This section turns to 14 crystals of space group Amm2, whose estimated Vickers hardness, formation energy and volume per atom were computed with PBEsol as implemented in VASP 6.6.1 and are listed in the table that follows.

| crystal | estimated Vickers hardness (GPa) | formation energy (eV/atom) | volume per atom (Å³) |
|---|---|---|---|
| AlGaB2N4 | 27.1 | -0.8927 | 8.208 |
| Al4P3N | 7.5 | -0.5944 | 17.509 |
| Al3InAs3P | 5.6 | -0.3876 | 23.479 |
| Ga4As3P | 6.9 | -0.3287 | 21.994 |
| B4AsP3 | 23.1 | -0.3202 | 12.053 |
| AlIn3As3P | 4.6 | -0.2500 | 26.083 |
| Al2In2SbAs3 | 4.4 | -0.2239 | 26.948 |
| GaIn3SbP3 | 4.8 | -0.1715 | 26.091 |
| Al3GaSb3As | 4.5 | -0.1466 | 27.612 |
| AlIn3Sb2P2 | 4.0 | -0.1240 | 28.365 |
| Al3GaSb4 | 4.4 | -0.1094 | 29.162 |
| GaIn3Sb2P2 | 4.0 | -0.0929 | 28.336 |
| AlGaIn2Sb4 | 3.5 | -0.0753 | 31.734 |
| Si5GeSn2 | 6.7 | 0.0888 | 23.564 |

- The estimated Vickers hardness and the volume per atom tend to run in opposite directions here: a higher estimated Vickers hardness usually goes together with a smaller volume per atom.
- An exception can be seen in Al3GaSb4 compared with GaIn3Sb2P2, since Al3GaSb4 has a higher estimated Vickers hardness (4.4 GPa as opposed to 4.0 GPa) but a larger volume per atom (29.162 Å³ as opposed to 28.336 Å³).
- The highest estimated Vickers hardness in the table is found for AlGaB2N4, namely 27.1 GPa, and the lowest for AlGaIn2Sb4, namely 3.5 GPa.
- The 7 crystals that contain antimony have a mean estimated Vickers hardness of 4.2 GPa, while the remaining ones have a mean of 11.6 GPa.